This page collects calculated formation energy, lattice parameter a and density for 6 crystals of space group P6_222 that contain oxygen. The calculations were carried out in VASP 6.6.1 at the r2SCAN level. The mean atomic mass column is obtained from the formula alone, not from the calculations.

```
crystal  mean atomic mass (u)  formation energy (eV/atom)   a (Å)  density (g/cm³)
HfO2                     70.2                      −3.515  6.1296              4.8
SnO2                     50.2                      −1.388  5.9858              3.7
TiO2                     26.6                      −3.220  5.7203              2.2
GeO2                     34.9                      −1.711  5.4120              3.5
SiO2                     20.0                      −3.049  5.0621              2.4
CO2                      14.7                      −0.668  4.2538              3.0
```

Crystals with a higher mean atomic mass tend to have a larger lattice parameter a as well. This does not hold for every pair. GeO2 has a higher mean atomic mass than TiO2 (34.9 u against 26.6 u), but a smaller lattice parameter a (5.4120 Å against 5.7203 Å).